The table gives calculated values of the outward shift of the neighbours and defect formation energy for 11 silicon vacancies. The calculations were done in GPAW with PBE.

| crystal | crystal structure | defect | mean outward shift of neighbours (Å) | defect formation energy (eV) |
|---|---|---|---|---|
| Si3Ge | R-3 | Si vacancy, cell of 31 atoms | -0.4 | 1.712 |
| Si2GeSn | P3m1 | Si vacancy (next to 1 Ge and 3 Sn), cell of 35 atoms | -0.3 | 1.080 |
| SiGe4 | C2/m | Si vacancy, cell of 29 atoms | -0.3 | 2.406 |
| Si7Ge3 | Cm | Si vacancy (site 3 of 7), cell of 29 atoms | -0.2 | 3.408 |
| ZrVSi | P4/nmm | Si vacancy, cell of 23 atoms | 0.0 | 4.158 |
| W3Si4Ge2 | Fmm2 | Si vacancy (next to 2 Ge, 3 Si and 5 W), cell of 26 atoms | 0.0 | 2.127 |
| Si3GeO8 | Cmmm | Si vacancy (site 1 of 2), cell of 23 atoms | 0.1 | 13.355 |
| SiGeN2O | Cm | Si vacancy, cell of 29 atoms | 0.1 | 12.215 |
| Si3Ge3N8 | R3 | Si vacancy, cell of 27 atoms | 0.2 | 9.538 |
| Si5SnC6 | P3m1 | Si vacancy (site 2 of 5), cell of 35 atoms | 0.4 | 6.983 |
| Si5Ge | P3m1 | Si vacancy (site 4 of 10), cell of 47 atoms | 0.4 | 2.804 |

On the whole, the defect formation energy tends to be higher where the outward shift of the neighbours is larger. The Si vacancy in Si5SnC6 and the Si vacancy in Si3GeO8 go against this tendency. The Si vacancy in Si5SnC6 has the larger outward shift of the neighbours of the two (0.4 Å against 0.1 Å), but its defect formation energy (6.983 eV) is lower than that of the Si vacancy in Si3GeO8 (13.355 eV). The defect energies are for neutral defects, with atoms exchanged with the pure elements.